Below are 14 crystals that contain rhenium. For each, maximum zone-centre phonon frequency without LO shift and shear modulus were calculated with PET-OMat-S, using UPET.

```
crystal      structure  max. phonon at Γ, no LO shift (cm⁻¹)  shear modulus (GPa)
VReSi4            C2/m                                   455                166.3
NbReSi4           C2/m                                   418                158.6
RuRe3           P2_1/m                                   186                143.4
Mn3Pt2Re3         Amm2                                   245                136.4
Co2ReMoP2       Pmn2_1                                   435                122.0
VRe3P4            Pmm2                                   471                105.8
Mn3In2Re3C2      P-4m2                                   681                 75.7
Re3SnC           Pm-3m                                   575                 66.9
Nb2VRe            P2/m                                   280                 65.0
Y2GaRe4GeC2       Amm2                                   858                 60.8
Y2Re4GeSnC2       Amm2                                   882                 53.0
Mn2ReSn        Heusler                                   240                 40.2
Zn2AuRe         P4/mmm                                   201                 30.6
SrFeReAsO6          R3                                   768                 14.3
```

The maximum zone-centre phonon frequency without LO shift is highest for Y2Re4GeSnC2 (882 cm⁻¹) and lowest for RuRe3 (186 cm⁻¹). No clear link between the maximum zone-centre phonon frequency without LO shift and the shear modulus appears here. For the 4 crystals that contain carbon, the maximum zone-centre phonon frequency without LO shift averages 749 cm⁻¹. For the remaining crystals it averages 370 cm⁻¹.